For 8 elemental crystals, the basal-plane product of resistivity and mean free path, density of states near the Fermi level and basal-plane Drude plasma energy given here were computed with WC, using FLEUR. The crystal structures used here had been relaxed beforehand with PBEsol.

```
crystal      basal-plane product of resistivity and mean free path (×10⁻¹⁶ Ω m²)  DOS within 0.2 eV of the Fermi level (states/eV per atom)  basal-plane Drude plasma energy (eV)
Au (I4/mmm)                                                                8.348                                                      0.284                                 8.939
Tl (hcp)                                                                  12.431                                                      0.409                                 7.250
In (I4/mmm)                                                                6.712                                                      0.445                                10.830
Li (hcp)                                                                   9.371                                                      0.488                                 6.551
Os (hcp)                                                                   6.358                                                      0.574                                 8.105
Ru (hcp)                                                                   5.115                                                      0.764                                 8.575
Re (hcp)                                                                   6.814                                                      0.783                                 7.155
Tc (hcp)                                                                   5.495                                                      0.970                                 7.736
```

On the whole, the basal-plane product of resistivity and mean free path runs against the density of states near the Fermi level. Where the density of states near the Fermi level is higher, the basal-plane product of resistivity and mean free path is usually smaller. Compare Re with Os. The former has the higher density of states near the Fermi level, 0.783 states/eV per atom against 0.574 states/eV per atom, but its basal-plane product of resistivity and mean free path is larger, 6.814 ×10⁻¹⁶ Ω m² against 6.358 ×10⁻¹⁶ Ω m². Of the crystals in the table, Tc has the highest density of states near the Fermi level, at 0.970 states/eV per atom, and Au has the lowest, at 0.284 states/eV per atom.